## Mean nearest-neighbour distance and electron affinity across a set of films with (11-20) faces that contain phosphorus

Here we look at 18 films with (11-20) faces that contain phosphorus. For each one, the table gives the mean nearest-neighbour distance and electron affinity, calculated with r2SCAN using the unnamed code.

```
crystal             crystal structure                    film  mean nearest-neighbour distance (Å)  electron affinity (eV)
K4ZnP2(11-20)                    R-3m                  14.2 Å                                 2.78                   2.001
BaAgP(11-20)                 P6_3/mmc                   4.4 Å                                 2.70                   2.183
CsCd4P3(11-20)                   R-3m                   4.3 Å                                 2.64                   1.986
Sr2Au2AsP(11-20)                P-6m2                   4.4 Å                                 2.64                   2.767
NaSnP(11-20)                   P6_3mc                   5.9 Å                                 2.63                   3.162
In5Sb2P3(11-20)                   R3m                   8.7 Å                                 2.62                   3.820
MgZnCdP2(11-20)                     –  8 Å, Cd at the surface                                 2.50                   3.786
Ga2In3As3P2(11-20)                R3m                   8.2 Å                                 2.47                   3.827
GaIn2P3(11-20)                   P3m1                   6.1 Å                                 2.43                   4.615
Al5SbAs3P(11-20)                  R3m                   8.1 Å                                 2.43                   4.145
Ga2AsP(11-20)                     R3m                  11.8 Å                                 2.37                   4.057
Al4GaAsP4(11-20)                  R3m                   7.8 Å                                 2.34                   4.200
GaInP2(11-20)                    P3m1                   4.0 Å                                 2.34                   3.711
AlP(11-20)                   wurtzite                   9.7 Å                                 2.33                   3.743
GaAlP2(11-20)                    P3m1                   9.6 Å                                 2.33                   3.820
InB3Sb2P2(11-20)                  R3m                   7.4 Å                                 2.11                   4.354
AlGaPN(11-20)                     R3m                   5.1 Å                                 1.91                   4.574
BP(11-20)                    wurtzite                   9.5 Å                                 1.91                   4.288
```

There is a tendency in the table: where the electron affinity is larger, the mean nearest-neighbour distance is usually smaller. It is a tendency, not a strict law, so some crystals may not follow it. GaIn2P3(11-20) does not follow this pattern. Its electron affinity of 4.615 eV is larger than the 3.743 eV of AlP(11-20), yet its mean nearest-neighbour distance, 2.43 Å, is larger than that of AlP(11-20) (2.33 Å). For GaIn2P3(11-20) the electron affinity is 4.615 eV, and for AlGaPN(11-20) it is 4.574 eV, which is very close. The mean nearest-neighbour distance of the two is not close at all: 2.43 Å compared with 1.91 Å.